# Maximum shift of a host atom, outward shift of the neighbours and density of states near the Fermi level of point defects in crystals that contain zinc

The table below lists the maximum shift of a host atom, outward shift of the neighbours and density of states near the Fermi level of 7 point defects in crystals that contain zinc. All values were calculated with r2SCAN in VASP.

| crystal | crystal structure | defect | max. shift of a host atom (Å) | mean outward shift of neighbours (Å) | DOS within 0.4 eV of the Fermi level (states/eV per atom) |
|---|---|---|---|---|---|
| ZnAu | CsCl type | Zn-on-Au antisite, cell of 32 atoms | 0.1 | 0.028 | 0.222 |
| Zn3Pd | P-6m2 | Zn vacancy (next to 3 Pd and 9 Zn), cell of 35 atoms | 0.1 | −0.047 | 0.349 |
| Zn2Pt | antifluorite | Pt vacancy, cell of 23 atoms | 0.0 | −0.024 | 0.317 |
| Zn5Cd | P-6m2 | Zn vacancy (site 3 of 3), cell of 23 atoms | 0.1 | −0.067 | 0.243 |
| Mg2ZnHgO4 | P4/mmm | Mg vacancy, cell of 31 atoms | 0.2 | 0.209 | 0.122 |
| ZnSnAs2 | R3m | As-on-Zn antisite, cell of 28 atoms | 0.2 | 0.108 | 0.190 |
| HfZn2 | cubic Laves | Zn vacancy, cell of 23 atoms | 0.1 | −0.062 | 0.896 |

A higher density of states near the Fermi level usually goes together with a smaller outward shift of the neighbours in this table. The tendency does not hold for the Zn vacancy in Zn3Pd and the Zn vacancy in Zn5Cd. Of the two, the Zn vacancy in Zn3Pd has the higher density of states near the Fermi level, at 0.349 states/eV per atom compared with 0.243 states/eV per atom. Its outward shift of the neighbours, however, is larger: −0.047 Å compared with −0.067 Å. The outward shift of the neighbours ranges from −0.067 Å for the Zn vacancy in Zn5Cd to 0.209 Å for the Mg vacancy in Mg2ZnHgO4.